Crystals of space group Pm-3m with their computed density and volume per atom

Listed are 6 crystals of space group Pm-3m together with their density and volume per atom. The numbers come from calculations with HSEsol, run in the unnamed plane-wave code. The mean atomic mass column is derived from the formula and is not a computed property.

| crystal | mean atomic mass (u) | density (g/cm³) | volume per atom (Å³) |
|---|---|---|---|
| Y3ZnN | 69.22 | 5.43 | 21.2 |
| Y3MgN | 61.01 | 4.47 | 22.7 |
| CdPb3Se4 | 131.24 | 8.12 | 26.9 |
| Y3CuN | 68.85 | 5.49 | 20.8 |
| Cd3PbSe4 | 107.54 | 7.54 | 23.7 |
| Y3CdN | 78.63 | 5.97 | 21.9 |

The volume per atom spans a range from 20.8 Å³ for Y3CuN up to 26.9 Å³ for CdPb3Se4, which mark the smallest and largest values in the set. There is a general tendency for a higher mean atomic mass to go with a larger volume per atom. Do not expect it to hold for every pair. The trend does not hold for Y3ZnN compared with Y3MgN. Although Y3ZnN has the higher mean atomic mass, 69.22 u against 61.01 u, its volume per atom of 21.2 Å³ is smaller than the 22.7 Å³ of Y3MgN.